# Crystals of four elements: formation energy, mean nearest-neighbour distance, maximum zone-centre phonon frequency without LO shift and band gap

Below are the formation energy, mean nearest-neighbour distance, maximum zone-centre phonon frequency without LO shift and band gap of 10 crystals of four elements. We calculated them with PBEsol, using VASP 6.6.1.

```
crystal	structure	formation energy (eV/atom)	mean nearest-neighbour distance (Å)	max. phonon at Γ, no LO shift (cm⁻¹)	band gap (eV)
AlGaIn2Sb4	Cm	-0.0840	2.699	301.28	0.0
Hg4TeSeS2	Cm	-0.1481	2.593	254.35	0.0
BaCaFeH6	F-43m	-0.5149	1.835	1659.96	1.1
BeCd2SeS2	P3m1	-0.6005	2.333	595.00	0.9
MgZn2CdS4	I-42m	-0.9013	2.371	371.26	2.0
ZrSn2PbO6	Fm-3m	-1.5988	2.238	800.15	1.7
ZrHf2CN2	I4mm	-1.6983	2.258	577.00	0.0
CaWPb2O6	Fm-3m	-1.9897	2.150	863.38	2.3
YV2InO8	I-4	-2.5837	1.822	817.78	2.0
Ca2TaGaO6	I4/m	-2.8595	2.058	848.17	4.3
```

Crystals with a higher maximum zone-centre phonon frequency without LO shift tend to have a smaller mean nearest-neighbour distance. The rule is not strict. Compare CaWPb2O6 and YV2InO8. CaWPb2O6 has the higher maximum zone-centre phonon frequency without LO shift, 863.38 cm⁻¹ against 817.78 cm⁻¹. But its mean nearest-neighbour distance, 2.150 Å, is larger than the 1.822 Å of YV2InO8. The maximum zone-centre phonon frequency without LO shift ranges from 254.35 cm⁻¹ for Hg4TeSeS2 to 1659.96 cm⁻¹ for BaCaFeH6.

Not all of these crystals are known to be makeable. Some exist only on paper, and these calculations do not settle the matter.